For 11 crystals that contain oxygen, the density and mean nearest-neighbour distance were calculated with SevenNet-0 in SevenNet. The results follow. Mean atomic masses are taken from the formulas, not from the calculations.

| crystal | structure | mean atomic mass (u) | density (g/cm³) | mean nearest-neighbour distance (Å) |
|---|---|---|---|---|
| ZrHf3O8 | P-42m | 63 | 9.172 | 2.062 |
| Pb2Sb2O7 | Fd-3m | 70 | 7.999 | 2.134 |
| InAgO | P-42m | 80 | 6.320 | 2.161 |
| InCuO2 | R-3m | 53 | 6.146 | 1.939 |
| In6AsPO8 | P23 | 58 | 5.317 | 2.017 |
| Y3ScO6 | R3 | 41 | 4.779 | 2.187 |
| CdCO3 | R-3c | 34 | 4.764 | 1.506 |
| Zr2SiGeO8 | Cm | 34 | 4.343 | 1.826 |
| MgCo2O3 | Imm2 | 32 | 4.296 | 1.985 |
| NbCrS2O10 | P4 | 26 | 3.644 | 1.580 |
| SiGe3O8 | C2 | 31 | 3.325 | 1.707 |

The mean atomic mass and the mean nearest-neighbour distance broadly increase together across the table. Compare ZrHf3O8 and Y3ScO6. The mean atomic mass is higher for ZrHf3O8 (63 u) than for Y3ScO6 (41 u), while the mean nearest-neighbour distance is smaller for ZrHf3O8 (2.062 Å) than for Y3ScO6 (2.187 Å). Likewise, the mean atomic mass of CdCO3 is higher than that of SiGe3O8 (34 u against 31 u), but its mean nearest-neighbour distance, at 1.506 Å, is smaller than that of SiGe3O8 (1.707 Å). The largest mean nearest-neighbour distance in the table belongs to Y3ScO6 (2.187 Å), the smallest to CdCO3 (1.506 Å).

Whether each of these crystals can be synthesised is not established by such calculations. Some of them exist only on paper.